**Density and volume per atom across crystals that contain titanium**

For 8 crystals that contain titanium, density and volume per atom were calculated with LDA+U, using SIESTA 5.4.2. The results are tabulated below. The mean atomic mass column comes from the chemical formula, not from the calculations.

```
crystal     structure  density (g/cm³)  mean atomic mass (u)  volume per atom (Å³)
TiGeO4          P-6m2             2.25                 30.75                  22.7
Hf2TiPb3O9         Pm             9.81                 78.03                  13.2
HfTiO4         P2_1/m             4.40                 48.39                  18.3
TiGeO4         P6_3mc             2.25                 30.75                  22.7
RbNaTiO3         C2/c             3.96                 34.05                  14.3
HfTiPb2O6        I4/m             9.68                 73.68                  12.6
SrHfTiPbO6        I-4             8.20                 61.72                  12.5
ZrHfTi2O8          Pm             3.71                 41.12                  18.4
```

Crystals with a larger volume per atom mostly have a lower density. Compare Hf2TiPb3O9 and SrHfTiPbO6: volume per atom is 13.2 Å³ and 12.5 Å³, density is 9.81 g/cm³ and 8.20 g/cm³. So Hf2TiPb3O9 has the larger volume per atom but the higher density. The mean atomic mass of Hf2TiPb3O9 is 78.03 u, compared with 61.72 u for SrHfTiPbO6. This is why Hf2TiPb3O9 ends up denser although each of its atoms takes more room. Density is mean atomic mass over volume per atom. Averaged over the 3 crystals that contain lead, volume per atom is 12.8 Å³. Over the remaining crystals it is 19.3 Å³.